### Crystals of space group Cm: formation energy and volume per atom

The formation energy and volume per atom given here for 12 crystals of space group Cm are computed values. They come from PBE calculations carried out with VASP 6.6.1.

| crystal | formation energy (eV/atom) | volume per atom (Å³) |
|---|---|---|
| Mg7Co4Ir | 0.13 | 18.8 |
| Ag2Sb2Te3S3 | -0.01 | 29.9 |
| VOsGe | -0.12 | 14.6 |
| Al3B5As4N4 | -0.23 | 14.3 |
| K8Sb5P | -0.41 | 39.7 |
| ZnCdHgSe3 | -0.50 | 27.9 |
| TiNb5C5 | -0.75 | 12.1 |
| Sc2Ga3BN6 | -0.75 | 11.4 |
| HfWN | -0.78 | 13.6 |
| Sc2AlIn2BN6 | -0.79 | 12.4 |
| Ta5NbN6 | -1.18 | 11.6 |
| Mg2Zn3CdO6 | -1.76 | 13.0 |

Sorting by formation energy roughly sorts the crystals by volume per atom as well. Where the formation energy is higher, the volume per atom is usually larger. The trend does not hold for Sc2Ga3BN6 and Mg2Zn3CdO6. Sc2Ga3BN6 has a higher formation energy than Mg2Zn3CdO6 (-0.75 eV/atom and -1.76 eV/atom). Its volume per atom of 11.4 Å³ is still smaller than the 13.0 Å³ of Mg2Zn3CdO6. Splitting the table helps here. The 5 crystals that contain nitrogen average 12.7 Å³ in volume per atom, and the rest average 22.3 Å³.